This table holds 8 elemental crystals. Each row gives the Poisson's ratio, mean nearest-neighbour distance and estimated Vickers hardness, calculated with PBEsol in the unnamed plane-wave code.

```
crystal        Poisson's ratio  mean nearest-neighbour distance (Å)  estimated Vickers hardness (GPa)
Sn (P6_3/mmc)            0.272                                 2.83                                 3
Ge (Ia-3)                0.241                                 2.45                                 6
Ge (R-3)                 0.222                                 2.48                                 7
Si (Cmcm)                0.261                                 2.34                                 7
Ge (P6_3/mmc)            0.213                                 2.45                                 7
Si (R-3)                 0.214                                 2.36                                 9
Si (Ia-3)                0.225                                 2.34                                 9
C (P6_3/mmc)             0.075                                 1.53                                81
```

The table shows a trend. The mean nearest-neighbour distance is usually smaller in crystals whose estimated Vickers hardness is higher. An exception is Ge (R-3) against Ge (Ia-3): Ge (R-3) has the higher estimated Vickers hardness of the two (7 GPa against 6 GPa), yet its mean nearest-neighbour distance of 2.48 Å is larger than that of Ge (Ia-3) (2.45 Å).